We calculated the volume per atom, refractive index and formation energy of 8 crystals that contain aluminium with r2SCAN, using the unnamed plane-wave code, and list them in the table.

| crystal | volume per atom (Å³) | long-wavelength refractive index | formation energy (eV/atom) |
|---|---|---|---|
| ScAlN2 (P3m1) | 12.3 | 2.322 | -1.664 |
| LiAlS2 (I-42d) | 19.8 | 1.999 | -1.495 |
| AlCuTe2 (I-42d) | 27.4 | 2.928 | -0.427 |
| AlGa3AsP3 (Cm) | 20.9 | 3.035 | -0.556 |
| AlGaCu2S4 (I-4) | 18.5 | 2.579 | -0.861 |
| AlGa4P5 (I-4m2) | 20.3 | 2.987 | -0.568 |
| LiAlS2 (P6_3/mmc) | 19.5 | 2.130 | -1.234 |
| Al2GaAsP2 (Imm2) | 21.2 | 2.892 | -0.638 |

Of the crystals in the table, AlGa3AsP3 has the highest refractive index, at 3.035, while LiAlS2 (I-42d) has the lowest, at 1.999. On the whole, the formation energy is higher where the refractive index is higher, although the rule is not strict. Not every pair fits, however. Compared with LiAlS2 (I-42d), ScAlN2 has the higher refractive index, 2.322 against 1.999, and still its formation energy of -1.664 eV/atom is lower than the -1.495 eV/atom of LiAlS2 (I-42d). The mean refractive index is 2.236 for the 3 crystals that contain sulfur and 2.833 for those that do not.